**A table of density, volume per atom and Young's modulus for crystals that contain potassium**

This table collects calculated density, volume per atom and Young's modulus for 9 crystals that contain potassium, obtained with PET-OMat-S in UPET 0.3.1.

| crystal | structure | density (g/cm³) | volume per atom (Å³) | Young's modulus (GPa) |
|---|---|---|---|---|
| KNa2Cl3 | Immm | 2.01 | 26.4 | 28 |
| K2LiFeH6 | P4/mmm | 2.05 | 11.9 | 63 |
| KTiH3 | cubic perovskite | 2.32 | 12.9 | 68 |
| K4BeSb2 | R-3m | 2.35 | 41.3 | 12 |
| KLi2Sb | Heusler | 3.09 | 23.5 | 32 |
| KMnF3 | cubic perovskite | 3.24 | 15.5 | 73 |
| K2TiMoO6 | P4/mmm | 4.26 | 12.4 | 255 |
| KFeTe2 | C2/c | 4.39 | 33.1 | 14 |
| RbKLu2S4 | C2/m | 4.85 | 25.8 | 71 |

As a tendency, the Young's modulus decreases as the volume per atom increases, so crystals with a larger volume per atom mostly show a lower Young's modulus. KMnF3 and K2LiFeH6 break the pattern. The volume per atom is 15.5 Å³ for KMnF3 and 11.9 Å³ for K2LiFeH6, yet the Young's modulus of KMnF3, 73 GPa, is higher than the 63 GPa of K2LiFeH6. The Young's modulus of K2TiMoO6, 255 GPa, is the highest value in the table, and that of K4BeSb2, 12 GPa, is the lowest.